## Calculated energy above the bulk and mean nearest-neighbour distance of single layers that contain chlorine

This table covers 9 single layers that contain chlorine. The columns give energy above the bulk and mean nearest-neighbour distance, calculated with PET-OMat-S+D3(BJ) in UPET.

```
crystal,energy above the bulk (J/m²),mean nearest-neighbour distance (Å)
YCl3,0.15,2.6452
InAgCl4,0.20,2.5617
ZnCd2Cl6,0.20,2.5553
NiICl,0.33,2.5253
ZnCdCl4,0.20,2.5165
Mg2ZnCl6,0.20,2.4904
Zr2BrN2Cl,0.30,2.3643
GaTeCl,0.25,2.3468
Zn2NCl,0.34,2.0561
```

Where the mean nearest-neighbour distance is larger, the energy above the bulk is mostly lower. NiICl and Mg2ZnCl6 break the trend. The mean nearest-neighbour distance is larger for NiICl (2.5253 Å) than for Mg2ZnCl6 (2.4904 Å). The energy above the bulk is higher for NiICl (0.33 J/m²) than for Mg2ZnCl6 (0.20 J/m²). For NiICl and ZnCdCl4, the mean nearest-neighbour distance is close: 2.5253 Å and 2.5165 Å. The energy above the bulk, however, is 0.33 J/m² for NiICl and 0.20 J/m² for ZnCdCl4.